We calculated the defect formation energy and density of states near the Fermi level of 13 nitrogen interstitials with PBEsol in GPAW. The table collects the results.

```
crystal   crystal structure                                                                      defect  defect formation energy (eV)  DOS within 0.4 eV of the Fermi level (states/eV per atom)
TaN                 WC type                                            N interstitial, cell of 37 atoms                          4.45                                                      0.109
ZrHfTiN3               P3m1  N interstitial, +1.5% biaxial strain in the (0001) plane, cell of 25 atoms                          3.37                                                      0.322
Zr2HfN3               P-3m1                                            N interstitial, cell of 25 atoms                          2.99                                                      0.264
WMoSi4                 Cmme                                            N interstitial, cell of 37 atoms                          2.77                                                      0.155
CuO                P4_2/mmc                                            N interstitial, cell of 33 atoms                          2.75                                                      0.509
PdGe                   Pnma                                            N interstitial, cell of 33 atoms                          2.59                                                      0.281
HfMoN2                P-6m2                                            N interstitial, cell of 37 atoms                          2.54                                                      0.446
SrCu2As2             I4/mmm                                            N interstitial, cell of 26 atoms                          2.38                                                      0.345
KCu4Se3              P4/mmm                                            N interstitial, cell of 33 atoms                          2.03                                                      0.387
TaNbCN                 P3m1                                            N interstitial, cell of 37 atoms                          1.43                                                      0.398
ZrTiInC               P-6m2                                            N interstitial, cell of 33 atoms                         −0.21                                                      0.385
SrCd              CsCl type                                            N interstitial, cell of 33 atoms                         −0.29                                                      0.715
Nb4CN2                I-4m2                                            N interstitial, cell of 36 atoms                         −1.81                                                      0.415
```

Where the density of states near the Fermi level is higher, the defect formation energy is mostly lower. Compared with the N interstitial in ZrTiInC, the N interstitial in CuO has the higher density of states near the Fermi level (0.509 states/eV per atom against 0.385 states/eV per atom), yet its defect formation energy is higher, at 2.75 eV against −0.21 eV. The N interstitial in SrCd has the highest density of states near the Fermi level in the table (0.715 states/eV per atom), and the N interstitial in TaN has the lowest density of states near the Fermi level (0.109 states/eV per atom).

All defects are neutral. Their energies are given for exchange of atoms with the pure elements.